Below are the ionisation energy, electron affinity and band gap of 10 single layers. All values come from calculations with PBE in GPAW. The structures used here come from an earlier relaxation with PBEsol.

```
crystal        ionisation energy (eV)  electron affinity (eV)  band gap (eV)
PbSO3                            5.32                    1.63          3.691
SnO                              5.26                    2.17          3.090
TiGeO3                           5.69                    3.90          1.797
AlIn2Se3                         5.93                    3.93          2.003
GaIn5Te5Se                       5.47                    4.22          1.241
CrGeTe3                          4.84                    4.61          0.233
Ge5P6C                           5.54                    4.78          0.766
ZrHfS6                           5.91                    4.85          1.060
In2SbAsTe3Se3                    5.37                    4.91          0.462
HfSe3                            5.15                    4.93          0.223
```

The largest band gap belongs to PbSO3, at 3.691 eV. The smallest band gap belongs to HfSe3, at 0.223 eV. The electron affinity mostly runs against the band gap: crystals with a larger band gap generally show a smaller electron affinity. Not every pair follows the tendency. ZrHfS6 has the larger band gap (1.060 eV, compared with 0.233 eV for CrGeTe3), yet its electron affinity is larger (4.85 eV, compared with 4.61 eV).